Crystals of space group P3m1 that contain sulfur: calculated maximum zone-centre phonon frequency without LO shift, lattice parameter a and formation energy

Consider the 9 crystals of space group P3m1 that contain sulfur in the table below, whose maximum zone-centre phonon frequency without LO shift, lattice parameter a and formation energy have been obtained from SevenNet-0+D3(BJ) calculations run in SevenNet 0.13.0. Whether every crystal in the list can be made is not something these calculations reveal, and some of them exist only on paper.

| crystal | max. phonon at Γ, no LO shift (cm⁻¹) | a (Å) | formation energy (eV/atom) |
|---|---|---|---|
| Ga4Se3S | 295 | 3.72 | -0.608 |
| Ga7InSe7S | 297 | 3.78 | -0.579 |
| Al4Se3S | 493 | 3.66 | -0.731 |
| In4TeSeS2 | 256 | 4.00 | -0.465 |
| GaIn3Se3S | 272 | 3.93 | -0.529 |
| TiSnS4 | 340 | 3.54 | -0.946 |
| In8TeSe4S3 | 273 | 3.99 | -0.493 |
| In4Se3S | 263 | 3.98 | -0.522 |
| Ga7InS8 | 336 | 3.62 | -0.699 |

The lattice parameter a ranges from 3.54 Å for TiSnS4 up to 4.00 Å for In4TeSeS2. There is a general tendency for the lattice parameter a to be larger in crystals whose formation energy is higher, even if not every pair follows it. A case that runs against it is Ga7InS8, whose formation energy of -0.699 eV/atom exceeds the -0.731 eV/atom of Al4Se3S, while its lattice parameter a of 3.62 Å is smaller than the value for Al4Se3S, 3.66 Å. The lattice parameter a increases steadily through the series Al4Se3S 3.66 Å, Ga4Se3S 3.72 Å, In4Se3S 3.98 Å, in which one element descends its group of the periodic table. Averaging the lattice parameter a over the 6 crystals that contain indium gives 3.88 Å, compared with 3.64 Å for the rest.